Below are the band gap and ionisation energy of 13 sheets that contain selenium. All values were calculated with PBEsol+D3(BJ), using GPAW. The structures used here are those relaxed with r2SCAN+D3(BJ).

```
crystal             form  band gap (eV)  ionisation energy (eV)
GaSe            3 layers           1.30                    5.33
InSe        single layer           1.55                    5.97
BiSb3Se6    single layer           0.59                    5.38
SnSe2           4 layers           0.65                    5.99
Sn2Se3S         2 layers           0.73                    6.00
Ga3InSe4        2 layers           1.29                    5.39
Sb2Te2Se        2 layers           0.39                    4.97
GaIn5Se4S2  single layer           1.50                    6.00
In2SeS          2 layers           1.19                    5.86
As2Se3          2 layers           0.64                    4.91
Sn3Se2S4        2 layers           0.89                    6.17
GeAsSe      single layer           1.96                    5.43
AlSe            4 layers           1.21                    4.88
```

In the table, GeAsSe has the largest band gap, at 1.96 eV, and Sb2Te2Se has the smallest band gap, at 0.39 eV. The band gap does not follow the ionisation energy in any evident way in this table. Mean band gap: 1.38 eV for the 4 crystals that contain indium, 0.93 eV for the rest. With ionisation energy values of 5.38 eV and 5.43 eV, BiSb3Se6 and GeAsSe are nearly alike in this respect, yet their band gap is 0.59 eV and 1.96 eV, respectively.